# Band gap and mean nearest-neighbour distance in sheets that contain oxygen

Calculations with PBEsol in VASP 6.6.1 gave the band gap and mean nearest-neighbour distance of 14 sheets that contain oxygen. The table shows the results.

| crystal | band gap (eV) | mean nearest-neighbour distance (Å) |
|---|---|---|
| SnSiO3 | 3.7 | 1.8545 |
| As2BrClO2 | 2.8 | 2.0958 |
| ZnSn5O6 | 2.6 | 2.1227 |
| GeSn3O4 | 2.4 | 2.1112 |
| MgGe4SnO6 | 2.3 | 2.0181 |
| Sn3Se2S2O2 | 1.6 | 2.3387 |
| Hf2SnSO5 | 1.3 | 2.1262 |
| ZrTiSeSO4 | 0.7 | 1.9678 |
| ZrTiSeS2O3 | 0.4 | 1.9812 |
| Cd2SbPO6 | 0.4 | 1.8603 |
| Al4TeSeSO | 0.3 | 2.1967 |
| Cu3SnO4 | 0.0 | 1.9619 |
| TaO2 | 0.0 | 2.0689 |
| NbSO | 0.0 | 2.2053 |

The mean nearest-neighbour distance ranges from 1.8545 Å for SnSiO3 to 2.3387 Å for Sn3Se2S2O2. Knowing the band gap of a crystal here says little about its mean nearest-neighbour distance.